**A computational survey of lattice parameter a, formation energy and density in crystals of space group P3m1**

This table collects PBE+D3(BJ) results for the lattice parameter a, formation energy and density of 9 crystals of space group P3m1. I performed the calculations with GPAW.

```
crystal      a (Å)  formation energy (eV/atom)  density (g/cm³)
CdHg2Te3    4.6190                      -0.194              7.1
GaInAs2     4.1579                      -0.207              5.4
ZnIn2Ag2S5  3.9594                      -0.347              4.6
K4Ga4Se7S   3.9083                      -0.131              3.6
Hf3PtSe5S3  3.6788                      -1.223              7.5
TiSnTe2S2   3.6766                      -0.635              5.6
TiSnSe4     3.6731                      -0.700              5.7
Nb4Te3Se5   3.4957                      -0.687              7.0
ZrTaTeS3    3.4170                      -1.119              6.5
```

Crystals with a larger lattice parameter a tend to have a higher formation energy as well. An exception: Hf3PtSe5S3 has a larger lattice parameter a than Nb4Te3Se5 (3.6788 Å against 3.4957 Å), yet its formation energy of -1.223 eV/atom is lower than the -0.687 eV/atom of Nb4Te3Se5. I find a similar lattice parameter a for Hf3PtSe5S3 and TiSnTe2S2, 3.6788 Å against 3.6766 Å, while the formation energy separates them clearly, -1.223 eV/atom against -0.635 eV/atom. K4Ga4Se7S shows the highest formation energy in the table, -0.131 eV/atom, while Hf3PtSe5S3 shows the lowest, -1.223 eV/atom.

Some of these crystals exist only on paper, and calculations like mine do not show whether all of them can be made.